**Crystals that contain oxygen: calculated minimum direct gaps**

For 13 crystals that contain oxygen we calculated the minimum direct gaps with HSE03, using VASP, and the results are collected in the table below. Before the calculations, the structures were relaxed with a different method, PBEsol. The column of mean atomic masses is derived from the formulas, not from the calculations.

```
crystal	structure	mean atomic mass (u)	minimum direct gap (eV)
MgSc2Al2CdO8	Pm	29.2	4.5
Si2SnO6	C222	30.1	4.8
SrCaTi2O6	Fm-3m	31.9	3.1
YAlO3	R-3c	32.8	6.6
SnSiO4	F-43m	35.1	4.5
KNbO3	cubic perovskite	36.0	3.1
SrLi2TaNbO7	Cmmm	40.6	3.0
GeSnO4	Pnc2	42.6	3.0
LiBiO3	R-3c	52.8	1.5
CdO	wurtzite	64.2	0.9
Ba2TaSbO6	R-3	67.3	2.5
TiSnPb2O6	P4/mmm	67.7	2.8
KHf2BiO6	P4/mmm	70.1	3.9
```

As a rule, though not in every case, the crystals with a larger minimum direct gap are those with a lower mean atomic mass. KHf2BiO6 and LiBiO3 run against this tendency. Although the minimum direct gap of KHf2BiO6 is larger, 3.9 eV as against 1.5 eV, its mean atomic mass (70.1 u) is higher than that of LiBiO3 (52.8 u). YAlO3 stands out with the largest minimum direct gap, 6.6 eV, whereas the smallest value, 0.9 eV, is found for CdO.